# Density, Grüneisen parameter, Debye temperature and shear modulus for a set of crystals of space group C2/m

All the values in the table below come from calculations, not measurements: PET-OMAD-S in UPET 0.3.1 was used to work out the density, Grüneisen parameter, Debye temperature and shear modulus of 11 crystals of space group C2/m.

\begin{tabular}{lrrrr}
\hline
crystal & density (g/cm³) & Grüneisen parameter at 300 K & elastic Debye temperature (K) & shear modulus (GPa) \\
\hline
Sc2GaCu3O6 & 5.14 & 0.440 & 453 & 49.5 \\
TiO2 & 3.75 & 0.837 & 596 & 61.6 \\
BaSr3Li4P4 & 3.42 & 0.984 & 359 & 32.3 \\
Ca2MgC3N6 & 2.39 & 1.081 & 439 & 22.6 \\
CaMg2C3N6 & 2.44 & 1.248 & 503 & 28.5 \\
Ba3SrLi4P4 & 3.76 & 1.307 & 320 & 29.6 \\
K3La2YTe6 & 4.73 & 1.332 & 163 & 12.6 \\
TaSb2 & 10.61 & 1.401 & 307 & 72.5 \\
SrCaCd4P4 & 5.20 & 1.439 & 302 & 34.4 \\
Mg3As2 & 3.53 & 1.561 & 318 & 24.6 \\
Ca6As2PI3 & 3.78 & 1.598 & 246 & 19.9 \\
\hline
\end{tabular}

The highest Debye temperature in this table is that of TiO2, 596 K, while the lowest is that of K3La2YTe6, 163 K. The Grüneisen parameter and the Debye temperature tend to move in opposite directions in this table, although not without exception.

Compared with K3La2YTe6, Mg3As2 has the larger Grüneisen parameter (1.561 against 1.332), yet its Debye temperature of 318 K is higher than the 163 K of K3La2YTe6. The same thing happens with CaMg2C3N6 and BaSr3Li4P4. Although CaMg2C3N6 has a larger Grüneisen parameter than BaSr3Li4P4 (1.248 versus 0.984), its Debye temperature is higher (503 K versus 359 K).